Table of maximum atomic spin moment, density of states near the Fermi level and distance to the site's neighbours for point defects in crystals that contain tin

For 8 point defects in crystals that contain tin, the table gives the maximum atomic spin moment, density of states near the Fermi level and distance to the site's neighbours as calculated in VASP 6.6.1 at the PBEsol level.

```
crystal  crystal structure                      defect  max. spin moment of an atom (μB)  DOS within 0.4 eV of the Fermi level (states/eV per atom)  mean distance to neighbours (Å)
Co2AuSn              P-6m2                      25% Pd                              1.24                                                      1.126                           2.5577
Mn3Sn             P6_3/mmc                    16.7% Pb                              1.69                                                      1.102                           2.7365
MnCoSn2            Heusler                    12.5% Pb                              2.87                                                      1.057                           2.8817
ZrNi4Sn              F-43m  Sb-doped, cell of 24 atoms                              0.11                                                      0.858                           2.8784
TiCo2Sn            Heusler                    12.5% Mo                              1.08                                                      0.749                           2.5980
Fe3Sn             P6_3/mmc                      25% Pb                              2.25                                                      0.735                           2.7288
MnNi2Sn            Heusler                      25% In                              3.49                                                      0.657                           2.5992
AuSn             NiAs type                    6.25% Ti                              0.66                                                      0.447                           2.7507
```

No clear trend links the distance to the site's neighbours to the maximum atomic spin moment across these crystals.